The table below lists 6 crystals of space group P6_322 with their mean nearest-neighbour distance, formation energy and lattice parameter c, all calculated with PBE in the unnamed code.

```
crystal  mean nearest-neighbour distance (Å)  formation energy (eV/atom)  c (Å)
NbAl5                                   2.81                     -0.2113  9.050
TaAl5                                   2.80                     -0.1644  9.018
SiO2                                    1.62                     -2.7805  8.629
GeO2                                    1.75                     -1.5501  9.286
Al5Mo                                   2.76                     -0.2447  8.886
Al5W                                    2.76                     -0.1633  8.890
```

The mean nearest-neighbour distance is largest for NbAl5 (2.81 Å) and smallest for SiO2 (1.62 Å). On the whole, the formation energy goes up with the mean nearest-neighbour distance: where the mean nearest-neighbour distance is larger, the formation energy is mostly higher too. For NbAl5 against Al5W it works the other way: the larger mean nearest-neighbour distance belongs to NbAl5 (2.81 Å against 2.76 Å), but the formation energy of NbAl5 is lower (-0.2113 eV/atom against -0.1633 eV/atom).